**Summary of computed volume per atom and band gap for crystals of space group P31c**

The table lists the volume per atom and band gap of 6 crystals of space group P31c, calculated with PBE in VASP.

| crystal | volume per atom (Å³) | band gap (eV) |
|---|---|---|
| Na2LiGa3Se3S3 | 20.074 | 1.0 |
| Al3Ga3Sb3As2P | 26.119 | 0.2 |
| Ge3N4 | 12.775 | 2.0 |
| Si3N4 | 10.675 | 4.7 |
| Al3GaIn2N6 | 12.541 | 1.4 |
| Sn3N4 | 17.415 | 0.1 |

The band gap ranged from 0.1 eV for Sn3N4 to 4.7 eV for Si3N4. When the crystals were compared pairwise, the one with the larger band gap usually had the smaller volume per atom.

An exception was Na2LiGa3Se3S3, whose band gap of 1.0 eV exceeded the 0.1 eV of Sn3N4, while its volume per atom of 20.074 Å³ was larger than the 17.415 Å³ of Sn3N4. The mean band gap was 0.9 eV among the 3 crystals that contain gallium and 2.3 eV among those that did not.

Band gaps obtained with PBE usually fall short of measured values.